## Computed minimum direct gap and effective electron mass of crystals that contain chlorine

Covered here: 8 crystals that contain chlorine, each with its minimum direct gap and effective electron mass as calculated by PW91 in FLEUR MaX-R8.1. Relaxation of the structures had been done with PBEsol ahead of these runs.

| crystal | minimum direct gap (eV) | electron mass (mₑ) |
|---|---|---|
| CuCl (wurtzite) | 0.7 | 0.2 |
| MgAg6Cl8 (Fm-3m) | 1.1 | 0.3 |
| NaCl (rock salt) | 5.2 | 0.4 |
| K2BrCl (P4/mmm) | 4.8 | 0.4 |
| CsCl (rock salt) | 5.1 | 0.4 |
| RbCl (rock salt) | 5.1 | 0.4 |
| KPb2PCl2 (P-6m2) | 0.6 | 0.6 |
| SrHCl (P6_3/mmc) | 3.7 | 0.6 |

Sorted by minimum direct gap, the crystals fall in no recognizable order of effective electron mass. Among all entries, NaCl shows the largest minimum direct gap (5.2 eV) and KPb2PCl2 the smallest (0.6 eV).